## Table of net spin moment per atom, volume per atom and formation energy for crystals that contain europium

Each row is one of 7 crystals that contain europium. The columns hold the net spin moment per atom, volume per atom and formation energy. We calculated them in VASP 6.6.1 with PBE+U.

```
crystal,structure,net moment per atom (μB),volume per atom (Å³),formation energy (eV/atom)
EuW4Si2,Pnnm,1.0,18.84,0.047
EuFe4Ge2,P4_2/mnm,0.3,15.79,-0.133
NaEuSn,P6_3mc,2.5,31.99,-0.345
Eu4Rh7As6,Im-3m,1.6,18.65,-0.729
Eu5Au2Sb,I4/mcm,4.6,32.72,-0.754
Eu3Ga2As4,C2/c,2.3,27.03,-0.867
Eu2AlFeF9,P2_1,0.8,14.20,-3.689
```

The largest net spin moment per atom belongs to Eu5Au2Sb (4.6 μB). The smallest net spin moment per atom belongs to EuFe4Ge2 (0.3 μB). Compare the volume per atom with the net spin moment per atom. On the whole, a larger volume per atom comes with a larger net spin moment per atom. Compare EuW4Si2 with Eu4Rh7As6. The volume per atom is 18.84 Å³ for EuW4Si2 and 18.65 Å³ for Eu4Rh7As6. By the tendency, you would expect the opposite of what we find: the net spin moment per atom of EuW4Si2 is smaller, 1.0 μB against 1.6 μB.